### A table of crystals of space group C2/m: density of states near the Fermi level, degree of spin polarisation near the Fermi level and net spin moment per atom

Using WC in FLEUR, we calculated the density of states near the Fermi level, degree of spin polarisation near the Fermi level and net spin moment per atom of 10 crystals of space group C2/m, and the results are collected in the table below. The structures used here come from an earlier relaxation with PBEsol, a different method from the one used for the values. The mean atomic mass in the table is not a calculated result, but follows directly from each formula.

```json
[
  {"crystal": "CoNi5", "DOS within 0.2 eV of the Fermi level (states/eV per atom)": 1.287, "degree of spin polarisation (%)": 75.0, "mean atomic mass (u)": 59, "net moment per atom (μB)": 0.79},
  {"crystal": "Ni7Pt", "DOS within 0.2 eV of the Fermi level (states/eV per atom)": 1.562, "degree of spin polarisation (%)": 74.6, "mean atomic mass (u)": 76, "net moment per atom (μB)": 0.59},
  {"crystal": "FeNi3", "DOS within 0.2 eV of the Fermi level (states/eV per atom)": 1.168, "degree of spin polarisation (%)": 71.3, "mean atomic mass (u)": 58, "net moment per atom (μB)": 1.11},
  {"crystal": "Co3Ni2", "DOS within 0.2 eV of the Fermi level (states/eV per atom)": 0.970, "degree of spin polarisation (%)": 66.9, "mean atomic mass (u)": 59, "net moment per atom (μB)": 1.23},
  {"crystal": "FePd3", "DOS within 0.2 eV of the Fermi level (states/eV per atom)": 0.927, "degree of spin polarisation (%)": 59.2, "mean atomic mass (u)": 94, "net moment per atom (μB)": 1.01},
  {"crystal": "Fe3Ni2", "DOS within 0.2 eV of the Fermi level (states/eV per atom)": 1.134, "degree of spin polarisation (%)": 39.0, "mean atomic mass (u)": 57, "net moment per atom (μB)": 1.73},
  {"crystal": "FePt3", "DOS within 0.2 eV of the Fermi level (states/eV per atom)": 1.067, "degree of spin polarisation (%)": 21.4, "mean atomic mass (u)": 160, "net moment per atom (μB)": 0.94},
  {"crystal": "Fe5Ni2", "DOS within 0.2 eV of the Fermi level (states/eV per atom)": 1.153, "degree of spin polarisation (%)": 5.6, "mean atomic mass (u)": 57, "net moment per atom (μB)": 1.79},
  {"crystal": "Mn2ZnNi4Ge", "DOS within 0.2 eV of the Fermi level (states/eV per atom)": 0.478, "degree of spin polarisation (%)": 4.0, "mean atomic mass (u)": 60, "net moment per atom (μB)": 0.99},
  {"crystal": "Al6WMo", "DOS within 0.2 eV of the Fermi level (states/eV per atom)": 0.532, "degree of spin polarisation (%)": 0.7, "mean atomic mass (u)": 55, "net moment per atom (μB)": 0.01}
]
```

The density of states near the Fermi level and the degree of spin polarisation near the Fermi level move together for most of these crystals, a higher density of states near the Fermi level generally coming with a higher degree of spin polarisation near the Fermi level. The trend is not without exceptions. The density of states near the Fermi level of Fe5Ni2 is higher than that of Co3Ni2, 1.153 states/eV per atom compared with 0.970 states/eV per atom, but the degree of spin polarisation near the Fermi level of Fe5Ni2 is lower: 5.6 % against 66.9 %.